The table lists the formation energy, effective hole mass and minimum direct gap of 12 crystals of four elements, calculated with r2SCAN in GPAW.

```
crystal             formation energy (eV/atom)  hole mass (mₑ)  minimum direct gap (eV)
InCu2BTe4 (I-4)                          -0.11             0.2                    1.122
AgHgBiS3 (Cc)                            -0.29             0.8                    1.658
AlGa2SbAs2 (I-4m2)                       -0.41             0.1                    0.755
AlTlCdTe4 (I-4)                          -0.43             0.3                    0.910
Al2Ga2InAs5 (Cm)                         -0.51             0.2                    1.306
NaPCO (R3m)                              -0.58             1.3                    3.502
LiAgGeS3 (P2_1)                          -0.68             1.6                    2.123
ZnCd5Se3S3 (P3m1)                        -0.78             0.3                    1.143
MgCd2SeS2 (Imm2)                         -1.06             0.5                    2.048
ZrHfSn2S8 (C2/m)                         -1.12             0.7                    0.739
K2TaAgS4 (Fddd)                          -1.23             1.4                    2.757
K2SrC2O6 (R-3m)                          -2.16             2.6                    4.504
```

For most pairs of crystals in the table, the one with the larger minimum direct gap also has the larger effective hole mass. An exception is Al2Ga2InAs5: its minimum direct gap is larger than that of ZrHfSn2S8 (1.306 eV against 0.739 eV), yet its effective hole mass is smaller (0.2 mₑ against 0.7 mₑ). The 3 crystals that contain aluminium have a mean effective hole mass of 0.2 mₑ, compared with 1.0 mₑ for the others. Among the listed crystals, the effective hole mass is largest for K2SrC2O6 (2.6 mₑ) and smallest for AlGa2SbAs2 (0.1 mₑ).